The following table summarizes calculated outward shift of the neighbours and maximum shift of a host atom for 10 cadmium vacancies. The calculations employed MACE-MPA-0 as implemented in MACE 0.3.16.

| crystal | crystal structure | defect | mean outward shift of neighbours (Å) | max. shift of a host atom (Å) |
|---|---|---|---|---|
| CdO | Imm2 | Cd vacancy, −1% biaxial strain in the (110) plane, cell of 31 atoms | 0.22 | 0.230 |
| Cd2Sn3O8 | C2/m | Cd vacancy, cell of 25 atoms | 0.11 | 0.202 |
| CdPbTeSe | R3m | Cd vacancy, cell of 27 atoms | 0.11 | 0.218 |
| ZnCdO2 | P-4m2 | Cd vacancy, −2.4% biaxial strain in the (001) plane, cell of 31 atoms | 0.06 | 0.318 |
| Cd6TeSe2S3 | P3m1 | Cd vacancy (site 1 of 6), cell of 35 atoms | -0.04 | 0.175 |
| CdAu3 | Cu3Au type | Cd vacancy, cell of 31 atoms | -0.06 | 0.064 |
| Cd | hcp | Cd vacancy, cell of 35 atoms | -0.10 | 0.182 |
| Cd5Se2S3 | R3m | Cd vacancy (site 5 of 5), cell of 29 atoms | -0.11 | 0.193 |
| MgZnCd2S4 | P3m1 | Cd vacancy (site 1 of 2), cell of 31 atoms | -0.18 | 0.196 |
| Cd2TeSe | P3m1 | Cd vacancy (site 2 of 6), cell of 35 atoms | -0.27 | 0.317 |

The present results reveal no clear association between outward shift of the neighbours and maximum shift of a host atom. Of all entries, the Cd vacancy in ZnCdO2 shows the largest maximum shift of a host atom, 0.318 Å, whereas the maximum shift of a host atom of the Cd vacancy in CdAu3, 0.064 Å, is the smallest.